This table gives calculated values of the elastic constant C12, shear modulus and lattice parameter a for 7 crystals of space group P2_13 that contain silicon, with every calculation done in VASP at the r2SCAN level.

```
crystal,C12 (GPa),shear modulus (GPa),a (Å)
OsSi,204.70,85,4.76
IrSi,210.21,95,4.74
RuSi,172.75,112,4.71
RhSi,188.95,95,4.69
NiSi,186.89,46,4.47
FeSi,143.86,168,4.41
CoSi,161.02,133,4.38
```

- At 4.76 Å, the lattice parameter a of OsSi is the largest in the table, whereas CoSi has the smallest lattice parameter a, with 4.38 Å.
- The lattice parameter a and the elastic constant C12 appear to be linked, since a larger lattice parameter a generally comes with a higher elastic constant C12 in this set.
- An example that breaks the trend is OsSi, whose lattice parameter a of 4.76 Å is larger than the 4.74 Å of IrSi, but whose elastic constant C12 of 204.70 GPa is lower than the 210.21 GPa of IrSi.
- Moving down the group in CoSi 4.38 Å, RhSi 4.69 Å, IrSi 4.74 Å, where only one element is varied, the lattice parameter a becomes larger with each step.